## Debye temperature and shear modulus of crystals that contain nitrogen

Here we collect 10 crystals that contain nitrogen. For each, the Debye temperature and shear modulus were calculated with CHGNet 0.3.0, using the chgnet package.

```
crystal,structure,elastic Debye temperature (K),shear modulus (GPa)
Hf4C3N,Pm-3m,381.2,89.0
InN,rock salt,291.9,34.5
Si3N4,P6_3/m,821.8,92.5
TiN,rock salt,585.5,73.7
Sr3BiN,Pm-3m,127.1,7.5
GaInN2,P3m1,352.1,40.6
Y2AlN3,Immm,523.5,71.6
TaN,rock salt,126.7,10.1
CrN,rock salt,437.6,44.7
Ta3SbN4O4,Cm,339.9,46.2
```

The shear modulus ranges from 7.5 GPa for Sr3BiN up to 92.5 GPa for Si3N4. There is a general tendency for the Debye temperature to be higher in crystals whose shear modulus is higher. Compare Hf4C3N with Y2AlN3. Although the shear modulus of Hf4C3N (89.0 GPa) is higher than that of Y2AlN3 (71.6 GPa), the Debye temperature of Hf4C3N (381.2 K) is lower than that of Y2AlN3 (523.5 K).